Substitution energy and density of states near the Fermi level of point defects in crystals that contain cobalt

The table lists the substitution energy and density of states near the Fermi level of 7 point defects in crystals that contain cobalt. All values were calculated with PBEsol in GPAW 26.7.0.

```
crystal     crystal structure                                                                defect  substitution energy (eV)  DOS within 0.4 eV of the Fermi level (states/eV per atom)
TaCo4Mo                 F-43m                                            Au-doped, cell of 24 atoms                      1.28                                                      1.506
GaCo3                P6_3/mmc                                            Ge-doped, cell of 24 atoms                     -0.01                                                      1.355
Mn2Co21B6               Fm-3m                                            Pd-doped, cell of 29 atoms                      0.33                                                      1.127
TaCo6Mo                P4/mmm                                            Ti-doped, cell of 32 atoms                     -0.31                                                      0.946
Fe9Co7                  Pm-3m                                            Pt-doped, cell of 32 atoms                      0.24                                                      0.744
Mn2CoNiSb2                R3m                                            Bi-doped, cell of 24 atoms                      0.96                                                      0.411
CoCuSi4                  R-3m  Ge-doped, +4.5% biaxial strain in the (0001) plane, cell of 24 atoms                      0.34                                                      0.341
```

The substitution energy is highest for Au-doped TaCo4Mo (1.28 eV). It is lowest for Ti-doped TaCo6Mo (-0.31 eV). Compare the density of states near the Fermi level with the substitution energy. No clear pattern connects the two in this table.

Each defect is neutral. The reference for its energy is exchange of atoms with the pure elements.